### Density, mean nearest-neighbour distance and formation energy of crystals of three elements, computed values

Listed here are 12 crystals of three elements together with their density, mean nearest-neighbour distance and formation energy, which were computed with r2SCAN using VASP.

```
crystal    structure  density (g/cm³)  mean nearest-neighbour distance (Å)  formation energy (eV/atom)
Cd3SnTe4      P4/mmm             6.89                               3.0307                       −0.37
Ti5Al10Mo       P4mm             4.02                               2.7430                       −0.45
Hf2CN             Pm            13.27                               2.2597                       −1.65
Ti3CN2          C2/c             5.22                               2.1175                       −1.70
AlCuSe2          R3m             4.73                               2.3628                       −0.66
CdRuP2           R3m             5.51                               2.3092                        0.00
Nb3Ga2W3         R32            12.41                               2.6020                       −0.10
ZrHfSi3           Cc             7.24                               2.5739                       −0.56
BNO4          P3_121             3.25                               1.3964                       −0.65
Li2InCd        F-43m             5.29                               2.9085                       −0.36
Ca3Ru2O7      I4/mmm             4.88                               2.0640                       −2.21
Zr2Hf2N3         R3m            10.22                               2.2590                       −1.71
```

The mean nearest-neighbour distance and the formation energy tend to rise together: where the mean nearest-neighbour distance is larger, the formation energy is mostly higher too. Ti5Al10Mo and CdRuP2 go against this: Ti5Al10Mo has the larger mean nearest-neighbour distance of the two (2.7430 Å against 2.3092 Å), yet its formation energy is lower (−0.45 eV/atom against 0.00 eV/atom).